The table below lists the ionisation energy, electron affinity and band gap of 19 films that contain fluorine, all calculated with HSE06 in VASP. Before these calculations, the structures had been relaxed with another method, PBE.

```
crystal,crystal structure,film,ionisation energy (eV),electron affinity (eV),band gap (eV)
Sr2NF(11-20),R-3m,7.6 Å,2.8,1.6,1.173
Sr4HN2F(11-20),–,"8 Å, H at the surface",2.8,1.4,1.437
Sr4N2ClF(11-20),–,"8 Å, Cl at the surface",2.9,1.5,1.408
K2SiBrF5(110),–,"12 Å, Br at the surface",4.8,2.1,2.773
LuYSe2F2(11-20),R-3m,8.1 Å,5.9,2.7,3.237
Pb2ClOF(110),Cmme,10.6 Å,6.4,2.6,3.749
Rb2KF3(001),–,"8 Å, Rb at the surface",6.9,0.8,6.073
KF(001),–,"8 Å, K at the surface",7.5,0.9,6.653
YAgF4(11-20),R-3m,7.9 Å,7.6,2.9,4.680
AgHF2(10-10),R-3m,8.9 Å,7.7,4.9,2.725
PbF2(010),Pnma,7.8 Å,7.7,2.0,5.681
Na2ClF(110),P4/mmm,13.3 Å,8.1,1.4,6.673
BiF3(100),Pnma,9.8 Å,8.8,3.0,5.800
RbAlF4(100),P4/mbm,10.4 Å,9.1,1.1,7.946
Rb2SnF6(10-10),P-3m1,10.7 Å,9.1,1.6,7.571
RbNaTiF6(110),F-43m,9.0 Å,10.0,3.6,6.325
K2SiF6(110),–,"12 Å, F at the surface",10.0,1.3,8.733
MgZnF4(100),P-42_1m,9.5 Å,10.6,3.8,6.835
LuF3(11-20),P-3m1,3.9 Å,11.6,2.1,9.556
```

If you sort the table by band gap, you will find that a larger band gap generally means a higher ionisation energy. Not every pair follows this pattern. Compare Rb2KF3(001) and AgHF2(10-10): Rb2KF3(001) has the larger band gap, 6.073 eV to 2.725 eV, and still its ionisation energy, 6.9 eV, is lower than the 7.7 eV of AgHF2(10-10).